## Molybdenum vacancies: density of states near the Fermi level, outward shift of the neighbours and maximum shift of a host atom

Calculated values (PBEsol, VASP 6.6.1) of the density of states near the Fermi level, outward shift of the neighbours and maximum shift of a host atom are listed for 10 molybdenum vacancies.

| crystal | crystal structure | defect | DOS within 0.4 eV of the Fermi level (states/eV per atom) | mean outward shift of neighbours (Å) | max. shift of a host atom (Å) |
|---|---|---|---|---|---|
| MoS3 | Imma | Mo vacancy, cell of 31 atoms | 0.58 | 0.088 | 0.34 |
| PtMoO4 | Cmmm | Mo vacancy, cell of 23 atoms | 0.44 | 0.136 | 0.18 |
| Al2Mo3C | P4_132 | Mo vacancy, cell of 23 atoms | 0.55 | −0.073 | 0.15 |
| TiTaAl12Mo2 | I4/mmm | Mo vacancy, cell of 31 atoms | 0.31 | −0.030 | 0.11 |
| MoAs | P6_3/mmc | Mo vacancy (site 1 of 2), cell of 31 atoms | 0.51 | −0.092 | 0.09 |
| TiMo3CN3 | P3m1 | Mo vacancy (site 3 of 3), cell of 31 atoms | 0.35 | 0.017 | 0.07 |
| MoP | WC type | Mo vacancy, cell of 35 atoms | 0.40 | −0.052 | 0.06 |
| TaW6Mo | R-3m | Mo vacancy, cell of 31 atoms | 0.51 | −0.030 | 0.04 |
| CoMo15 | Pm-3m | Mo vacancy (site 1 of 4), cell of 31 atoms | 0.85 | −0.022 | 0.03 |
| W3Mo | P2/m | Mo vacancy, cell of 31 atoms | 0.53 | −0.016 | 0.03 |

Sorting by maximum shift of a host atom gives no clear order in the density of states near the Fermi level. The Mo vacancy in CoMo15 has the highest density of states near the Fermi level in the table, 0.85 states/eV per atom, and the Mo vacancy in TiTaAl12Mo2 the lowest, 0.31 states/eV per atom.